## Films that contain aluminium compared by ionisation energy, mean nearest-neighbour distance, minimum direct gap and surface energy

The table lists the ionisation energy, mean nearest-neighbour distance, minimum direct gap and surface energy of 14 films that contain aluminium, all calculated with PBE in GPAW 26.7.0.

```
crystal          crystal structure    film  ionisation energy (eV)  mean nearest-neighbour distance (Å)  minimum direct gap (eV)  surface energy (J/m²)
AlB2N3(100)                   Imm2   5.5 Å                   5.744                               1.5578                    2.854                    1.7
NaAlO2(010)                 Pna2_1  10.6 Å                   5.655                               1.8865                    3.079                    1.4
Al3PN2(110)                 Cmc2_1  10.1 Å                   5.625                               1.9622                    2.500                    1.2
Al2CS(11-20)                   R3m   6.9 Å                   4.839                               2.0068                    1.162                    1.2
Sc2AlN3(010)                  Immm   4.5 Å                   3.710                               2.0928                    1.131                    1.0
BaAl2Si2(010)                 Pnma   8.5 Å                   3.671                               2.6365                    0.512                    0.8
Al2GaAs3(010)                 Imm2  12.2 Å                   5.160                               2.4706                    1.439                    0.7
Al3SbAs2(010)                 Imm2  12.5 Å                   4.853                               2.5091                    1.165                    0.7
AlInP2(11-20)                  R3m  10.1 Å                   5.460                               2.4106                    1.447                    0.7
Al2GaP3(11-20)                P3m1   3.9 Å                   5.922                               2.3109                    2.228                    0.7
AlInAs2(11-20)                 R3m   6.3 Å                   5.160                               2.5164                    0.621                    0.6
InAlSb2(11-20)                P3m1   4.5 Å                   5.187                               2.6902                    1.487                    0.3
AlInBiSb(11-20)                R3m   4.6 Å                   4.739                               2.7300                    1.264                    0.3
AlInBAs3(11-20)               P3m1   5.9 Å                   4.574                               2.2803                    0.503                    0.2
```

The ionisation energy ranges from 3.671 eV for BaAl2Si2(010) to 5.922 eV for Al2GaP3(11-20). Where the ionisation energy is higher, the minimum direct gap tends to be larger too. Compare AlInAs2(11-20) and AlInBiSb(11-20). The ionisation energy of AlInAs2(11-20) is higher, 5.160 eV against 4.739 eV, but its minimum direct gap is smaller: 0.621 eV against 1.264 eV. We find a further counterexample in Al2GaP3(11-20) and NaAlO2(010). The ionisation energy of Al2GaP3(11-20) is higher (5.922 eV compared with 5.655 eV), but the minimum direct gap of Al2GaP3(11-20) is smaller than that of NaAlO2(010), at 2.228 eV against 3.079 eV. On average, the ionisation energy is 5.669 eV for the 3 crystals that contain phosphorus and 4.845 eV for the others.